## Fermi velocity and formation energy calculated for crystals that contain copper

The following table contains calculated values of Fermi velocity and formation energy for 14 crystals that contain copper. The calculations were carried out in VASP with BEEF-vdW.

| crystal | mean Fermi velocity (×10⁵ m/s) | formation energy (eV/atom) |
|---|---|---|
| CuPd2Sn (Heusler) | 8.8 | -0.39 |
| InCuPd2 (Heusler) | 8.0 | -0.38 |
| AlCuPd2 (Heusler) | 7.4 | -0.60 |
| CuPd2Ge (Heusler) | 6.6 | -0.29 |
| TaCu2 (P6/mmm) | 4.9 | 0.08 |
| Cu2Ir (CdI2 type) | 4.0 | 0.06 |
| CuPtMo2 (Pmm2) | 3.8 | -0.03 |
| TiCu2 (P6/mmm) | 3.7 | -0.08 |
| Cu2Rh (CdI2 type) | 3.5 | 0.03 |
| Cu2Mo (P6/mmm) | 2.9 | 0.28 |
| TaCuRu2 (Heusler) | 2.8 | -0.10 |
| Cu2W (P6/mmm) | 2.7 | 0.42 |
| VCu2 (Immm) | 2.5 | 0.16 |
| TiCu3 (Cu3Au type) | 2.4 | 0.12 |

In general, the Fermi velocity tends to be lower where the formation energy is higher. This is a tendency, not a strict rule. The trend does not hold everywhere. Compared with TaCuRu2, TaCu2 has a higher formation energy (0.08 eV/atom against -0.10 eV/atom), but its Fermi velocity is higher (4.9 ×10⁵ m/s against 2.8 ×10⁵ m/s).